Calculated formation energy and volume per atom for crystals that contain nickel

Below you'll find formation energy and volume per atom for 6 crystals that contain nickel. These are calculated values (PBE, run in VASP 6.6.1). The mean atomic mass doesn't come out of the calculations at all. It is fixed by the formula.

```
crystal       structure  formation energy (eV/atom)  mean atomic mass (u)  volume per atom (Å³)
NiPO4            P3_121                      -1.479                    26                 13.78
Ba6Mg14NiCu8      Fm-3m                      -0.023                    60                 23.78
MgNiGe             Pnma                      -0.370                    52                 15.30
ErNi9P5        P6_3/mmc                      -0.625                    57                 12.81
Ca3Ni7C2       P6_3/mmc                      -0.160                    46                 13.31
AlInNiCu         I4/mmm                      -0.144                    66                 14.63
```

- The highest formation energy here belongs to Ba6Mg14NiCu8, at -0.023 eV/atom. The lowest formation energy belongs to NiPO4, at -1.479 eV/atom.
- Crystals with a higher formation energy mostly have a higher mean atomic mass as well, though not in every case.
- A case that breaks the pattern is Ca3Ni7C2. Its formation energy is higher than that of ErNi9P5 (-0.160 eV/atom vs. -0.625 eV/atom), and still its mean atomic mass is lower, 46 u against 57 u for ErNi9P5.